Maximum gap near the Fermi level and defect formation energy of point defects in crystals that contain silicon from calculation

The table lists 11 point defects in crystals that contain silicon with their maximum gap near the Fermi level and defect formation energy, calculated with LDA in CP2K.

| crystal | crystal structure | defect | max. gap near the Fermi level (eV) | defect formation energy (eV) |
|---|---|---|---|---|
| SiGe | Imm2 | Si-on-Ge antisite (next to 3 Ge and 1 Si), cell of 32 atoms | 0.4 | 0.0 |
| Si3Sn | R3 | Si-on-Sn antisite (site 3 of 3), cell of 24 atoms | 0.3 | 0.4 |
| Mg6SiGe2 | Immm | H interstitial, cell of 37 atoms | 0.2 | 1.1 |
| Si4SnC5 | P3m1 | Sn-on-Si antisite (site 4 of 4), cell of 30 atoms | 0.8 | 2.3 |
| Si2GeN4 | Cc | H interstitial, cell of 29 atoms | 3.6 | 2.3 |
| SiGeSn2O8 | Cmm2 | O interstitial, cell of 25 atoms | 2.0 | 2.5 |
| Si3Ge3N8 | R-3m | N vacancy (next to 3 Ge and 1 Si), cell of 27 atoms | 1.2 | 4.3 |
| SnSiO4 | I4_1/amd | O vacancy, cell of 35 atoms | 2.2 | 4.9 |
| SiC | P6_3mc | Si vacancy (site 2 of 2), cell of 31 atoms | 0.8 | 7.4 |
| Si5GeN8 | I-4 | Si vacancy (site 1 of 2), cell of 27 atoms | 3.2 | 11.1 |
| TiSi2O6 | C222 | Ti vacancy, cell of 35 atoms | 3.1 | 17.6 |

The defect formation energy ranges from 0.0 eV for the Si-on-Ge antisite in SiGe to 17.6 eV for the Ti vacancy in TiSi2O6. Comparing any two crystals, the one with the higher defect formation energy usually has the larger maximum gap near the Fermi level too. The Si vacancy in SiC and the H interstitial in Si2GeN4 go against this tendency: the Si vacancy in SiC has the higher defect formation energy (7.4 eV against 2.3 eV), yet its maximum gap near the Fermi level, 0.8 eV, is smaller than that of the H interstitial in Si2GeN4, 3.6 eV.